Band gap and formation energy, crystals of space group Cm that contain oxygen

Listed below are 15 crystals of space group Cm that contain oxygen. Their band gap and formation energy were calculated in VASP 6.6.1 with PBE. Mean atomic mass comes from the formula alone.

| crystal | band gap (eV) | mean atomic mass (u) | formation energy (eV/atom) |
|---|---|---|---|
| ZnSiO3 | 0.7 | 28.3 | -1.965 |
| ZrSi2SnO8 | 3.5 | 32.8 | -2.525 |
| MgCu3O4 | 0.0 | 34.9 | -0.954 |
| Mg2ZnCdCu2O6 | 0.0 | 37.5 | -1.379 |
| CaZn5O6 | 1.1 | 38.6 | -1.646 |
| MgCdCu4O6 | 0.0 | 40.6 | -0.849 |
| Sc2TaNbO8 | 3.1 | 41.0 | -3.038 |
| Y2VInO7 | 3.0 | 41.4 | -2.762 |
| MgCd2Co3O6 | 0.0 | 43.5 | -1.075 |
| Y2GeSnO7 | 3.3 | 43.7 | -2.543 |
| Al2Cd3SnO8 | 0.7 | 45.6 | -1.803 |
| Ba3Ti2SnO9 | 2.5 | 51.4 | -2.818 |
| Zn3Al2GaTl3O12 | 0.6 | 53.6 | -1.548 |
| Ca2Ir2SO5 | 0.0 | 57.7 | -1.468 |
| CdSn3O4 | 0.8 | 66.6 | -1.085 |

Crystals that contain magnesium (4 of them) average 0.0 eV in band gap, against 1.8 eV for the others. Mostly, a crystal with a higher formation energy has a smaller band gap. Against the trend, ZrSi2SnO8 has a higher formation energy than Ba3Ti2SnO9, -2.525 eV/atom against -2.818 eV/atom, while its band gap of 3.5 eV is larger than the 2.5 eV of Ba3Ti2SnO9. A further exception: although the formation energy of CdSn3O4 (-1.085 eV/atom) is higher than that of Zn3Al2GaTl3O12 (-1.548 eV/atom), the band gap of CdSn3O4 (0.8 eV) is larger than that of Zn3Al2GaTl3O12 (0.6 eV).

PBE tends to give band gaps below the measured values. Not all crystals listed here are necessarily possible to make. Some exist only on paper, and calculations like these do not settle the question.